# A table of gap between filled and empty levels, maximum shift of a host atom and defect formation energy for point defects in crystals that contain hafnium

Here are 9 point defects in crystals that contain hafnium, each with its gap between filled and empty levels, maximum shift of a host atom and defect formation energy as calculated with rVV10 in the unnamed plane-wave code.

```
crystal      crystal structure                                               defect  gap between filled and empty levels (eV)  max. shift of a host atom (Å)  defect formation energy (eV)
ZrHf3S8                  P-3m1                     H interstitial, cell of 37 atoms                                     0.000                          0.130                         0.833
Hf5Se9S                   P3m1           Se vacancy (site 3 of 9), cell of 44 atoms                                     0.000                          0.349                         3.522
ThCa2HfBr12               Pmm2           Br vacancy (site 1 of 8), cell of 31 atoms                                     0.000                          0.247                         2.553
HfIn2Se3                P2_1/m                         Hf vacancy, cell of 47 atoms                                     0.000                          1.116                         4.022
HfPtSn2S8                 P3m1     Sn-on-S antisite (site 7 of 8), cell of 36 atoms                                     0.024                          0.731                         1.270
Hf2SnSe3S3                P3m1     Se-on-S antisite (site 1 of 3), cell of 63 atoms                                     0.188                          0.036                         0.623
HfSnSeS3                  P3m1                  Se-on-Sn antisite, cell of 24 atoms                                     0.529                          0.017                         2.053
Hf2PtS6                  P-3m1                  Hf-on-Pt antisite, cell of 36 atoms                                     0.706                          0.157                        -2.842
Zr2Hf3SeS9                  Cm  Hf vacancy (next to 5 S and 1 Se), cell of 29 atoms                                     0.976                          0.959                         6.538
```

There is no obvious link between the maximum shift of a host atom and the gap between filled and empty levels here. These energies are for neutral defects, taking the pure elements as the source and sink of atoms.